# Calculated volume per atom and Young's modulus of crystals of two elements

This table contains 10 crystals of two elements together with their volume per atom and Young's modulus, each calculated with PBEsol as implemented in Quantum ESPRESSO 7.5.

```
crystal    structure  volume per atom (Å³)  Young's modulus (GPa)
HfB2          P6/mmm                  9.76                    581
KNa        CsCl type                 51.31                      6
NiCu2       fluorite                 13.01                     21
Mg3Sb2          C2/m                 25.75                     51
Al2Pt         I4/mmm                 14.90                    124
CsF      zinc blende                 34.20                      7
CaBr2       fluorite                 29.06                     29
LaSb       rock salt                 33.55                     79
ScNi2    cubic Laves                 13.16                    186
ZrO2        fluorite                 10.82                    291
```

- For most pairs of crystals in the table, the one with the larger volume per atom has the lower Young's modulus.
- An exception is LaSb: its volume per atom is larger than that of NiCu2 (33.55 Å³ against 13.01 Å³), yet its Young's modulus is higher (79 GPa against 21 GPa).
- The Young's modulus ranges from 6 GPa for KNa to 581 GPa for HfB2.